Crystals of space group R-3m compared by band gap and mean nearest-neighbour distance

The table lists the band gap and mean nearest-neighbour distance of 11 crystals of space group R-3m, calculated with revPBE in GPAW 26.7.0. The mean atomic masses are determined by the formulas, not by the calculations.

\begin{tabular}{lrrr}
\hline
crystal & band gap (eV) & mean atomic mass (u) & mean nearest-neighbour distance (Å) \\
\hline
Bi & 0.00 & 209.0 & 3.11 \\
Pb2TeSe & 0.69 & 155.2 & 3.19 \\
CuIr & 0.00 & 127.9 & 2.67 \\
TaCu & 0.00 & 122.2 & 2.81 \\
Ta8C5 & 0.00 & 116.0 & 2.20 \\
Sn2TeSe & 0.00 & 111.0 & 3.10 \\
GaInN2 & 0.41 & 53.1 & 2.23 \\
ScAuF4 & 0.74 & 53.0 & 2.20 \\
InCuO2 & 0.22 & 52.6 & 1.97 \\
ScCuF4 & 0.75 & 30.7 & 2.17 \\
NaCoO2 & 0.91 & 28.5 & 2.07 \\
\hline
\end{tabular}

There is a general tendency for the band gap to be smaller where the mean atomic mass is higher. Pb2TeSe and Sn2TeSe run against this tendency. Although the mean atomic mass of Pb2TeSe is higher, 155.2 u as against 111.0 u, its band gap (0.69 eV) is larger than that of Sn2TeSe (0.00 eV). The mean atomic mass hardly differs between ScAuF4 and InCuO2, 53.0 u against 52.6 u, whereas the band gap differs clearly, 0.74 eV against 0.22 eV.